Calculated densities of states near the Fermi level of crystals that contain germanium

This table contains calculated densities of states near the Fermi level for 8 crystals that contain germanium. Method: r2SCAN+rVV10. Program: VASP. The calculations used structures previously relaxed with PBEsol. The mean atomic mass follows directly from the formula of each crystal and is not a result of the calculations.

```
crystal     structure  DOS within 0.2 eV of the Fermi level (states/eV per atom)  mean atomic mass (u)
Ge3C           Pmn2_1                                                      0.059                  57.5
PtIrSiGe       Pmn2_1                                                      0.128                 122.0
Ru5Si3Ge2        P2/m                                                      0.156                  73.5
ZrNbGe2O6        Pmm2                                                      0.220                  42.5
LaNi2Ge2       I4/mmm                                                      0.738                  80.3
La2PtGeO6         R-3                                                      0.441                  64.2
SrNi2Ge2       I4/mmm                                                      0.597                  70.1
Ge2SnPb3C2       Pmm2                                                      0.246                 113.7
```

In this set, the density of states near the Fermi level shows no clear dependence on the mean atomic mass. Ge3C has the lowest density of states near the Fermi level in the table, at 0.059 states/eV per atom. The highest density of states near the Fermi level, 0.738 states/eV per atom, is found for LaNi2Ge2.